Data set of defect formation energy and density of states near the Fermi level for point defects in crystals that contain selenium

Each row of the table is one of 12 point defects in crystals that contain selenium, and the columns give the defect formation energy and density of states near the Fermi level. All values come from calculations with rev-vdW-DF2, run in Quantum ESPRESSO 7.5.

```
crystal     crystal structure                                                                       defect  defect formation energy (eV)  DOS within 0.4 eV of the Fermi level (states/eV per atom)
NbWTeSe3                 P3m1                                          Te-on-Nb antisite, cell of 24 atoms                         4.275                                                       0.32
NbW3Se8                  Pmm2                                   Se vacancy (site 1 of 4), cell of 23 atoms                         3.279                                                       0.40
TiMo3Se4S4               Pmm2                                   Mo vacancy (site 1 of 3), cell of 23 atoms                         2.733                                                       0.18
TiMoTe2Se2               P3m1                                                 Ti vacancy, cell of 23 atoms                         3.147                                                       0.32
NbWSe4                  P-6m2                                   Se vacancy (next to 3 W), cell of 23 atoms                         3.472                                                       0.48
Pt2TeSeS2                P3m1                    S-on-Pt antisite (next to 3 S and 3 Se), cell of 24 atoms                         1.756                                                       0.27
NbMoSe4                 P-6m2                                          Mo-on-Nb antisite, cell of 24 atoms                         0.514                                                       0.33
PtSe2               CdI2 type  Li interstitial, +2.4% biaxial strain in the (0001) plane, cell of 28 atoms                        -0.979                                                       0.31
NbWSeS3                  P3m1                                            S-on-W antisite, cell of 24 atoms                         4.559                                                       0.50
Nb2Mo2Se7S               P3m1                                   Se vacancy (site 4 of 7), cell of 35 atoms                         2.544                                                       0.37
ZrMoTe2Se2                 Pm                            Se-on-Te antisite (3-fold site), cell of 24 atoms                        -0.563                                                       0.51
Pd2TeSe3                   Pc                         Pd vacancy (next to 4 Se and 2 Te), cell of 23 atoms                         0.721                                                       0.58
```

The highest defect formation energy in the table belongs to the S-on-W antisite in NbWSeS3, at 4.559 eV. The lowest belongs to the Li interstitial in PtSe2, at -0.979 eV. Comparing the defect formation energy with the density of states near the Fermi level across the table, no clear pattern appears. For the 4 crystals in the table that contain tungsten, the defect formation energy averages 3.896 eV, while the remaining crystals average 1.234 eV. For all defects, the charge is zero and the energy is based on exchanging atoms with the pure elements.